## Crystals that contain antimony: volume per atom and density

The table lists the volume per atom and density of 9 crystals that contain antimony, which we calculate with PBEsol in GPAW 26.7.0. We derive the mean atomic mass from the formula, not from the calculations.

| crystal | volume per atom (Å³) | density (g/cm³) | mean atomic mass (u) |
|---|---|---|---|
| In2Ni3Cu3Sb2 (Pmm2) | 15.9 | 8.77 | 84.0 |
| Pd3Pt3Sb2 (I-4m2) | 16.1 | 14.76 | 143.5 |
| Nb2Ge2BiSb (P4mm) | 19.2 | 9.52 | 110.3 |
| AlBSbAs (Pm) | 20.5 | 4.74 | 58.6 |
| AlGa3SbAsP2 (R3m) | 23.1 | 4.45 | 61.8 |
| InSbSe4 (Cmmm) | 27.4 | 5.58 | 92.1 |
| K2Mg2SbAs (Imma) | 28.8 | 3.11 | 53.9 |
| AlIn3Sb2As2 (Fmm2) | 29.7 | 5.35 | 95.6 |
| K3SbTe4 (I-43m) | 36.8 | 4.23 | 93.7 |

The table places K3SbTe4 at the top in volume per atom, with 36.8 Å³, and In2Ni3Cu3Sb2 at the bottom, with 15.9 Å³. A higher density tends to go with a smaller volume per atom in this set.

One exception involves InSbSe4 and AlBSbAs. The density of InSbSe4 is higher (5.58 g/cm³ against 4.74 g/cm³), but its volume per atom is larger (27.4 Å³ against 20.5 Å³). Density divides mean atomic mass by volume per atom. For InSbSe4 the mean atomic mass is 92.1 u, for AlBSbAs it is 58.6 u, and this heavier mass makes InSbSe4 the denser of the two even though its volume per atom is larger.